## Data for ruthenium-doped crystals: maximum atomic spin moment, distance to the site's neighbours, change in volume per atom and density of states near the Fermi level

For 8 ruthenium-doped crystals, the maximum atomic spin moment, distance to the site's neighbours, change in volume per atom and density of states near the Fermi level were calculated with PBE, using the unnamed code. The values are given in the table below.

| crystal | crystal structure | defect | max. spin moment of an atom (μB) | mean distance to neighbours (Å) | change in volume (%) | DOS within 0.4 eV of the Fermi level (states/eV per atom) |
|---|---|---|---|---|---|---|
| Ti2MnFe | P4/mmm | Ru-doped, +1.5% biaxial strain in the (001) plane, cell of 32 atoms | 0.84 | 2.63 | 0.457 | 0.727 |
| FePd | R-3m | Ru-doped, cell of 32 atoms | 3.01 | 2.72 | 0.476 | 1.005 |
| FeNi | Cmmm | Ru-doped, cell of 36 atoms | 2.71 | 2.55 | 0.678 | 0.928 |
| TaCo2 | P6_3/mmc | Ru-doped, cell of 36 atoms | 0.53 | 2.45 | 0.765 | 1.406 |
| ScFeGe | P-62m | Ru-doped, cell of 27 atoms | 2.14 | 2.63 | 0.766 | 0.868 |
| FeCo3B2 | Fmm2 | Ru-doped, cell of 36 atoms | 2.12 | 2.51 | 1.109 | 0.944 |
| Fe | I4/mmm | Ru-doped, cell of 32 atoms | 1.79 | 2.53 | 1.168 | 1.258 |
| TiNbCo4 | F-43m | Ru-doped, cell of 24 atoms | 0.53 | 2.43 | 1.580 | 1.511 |

A larger distance to the site's neighbours tends to go with a lower density of states near the Fermi level in this table. This does not hold for Ru-doped FePd and Ru-doped FeNi. The distance to the site's neighbours of Ru-doped FePd is larger (2.72 Å against 2.55 Å), but its density of states near the Fermi level is higher (1.005 states/eV per atom against 0.928 states/eV per atom). The lowest density of states near the Fermi level is obtained for Ru-doped Ti2MnFe, with 0.727 states/eV per atom, and the highest for Ru-doped TiNbCo4, with 1.511 states/eV per atom.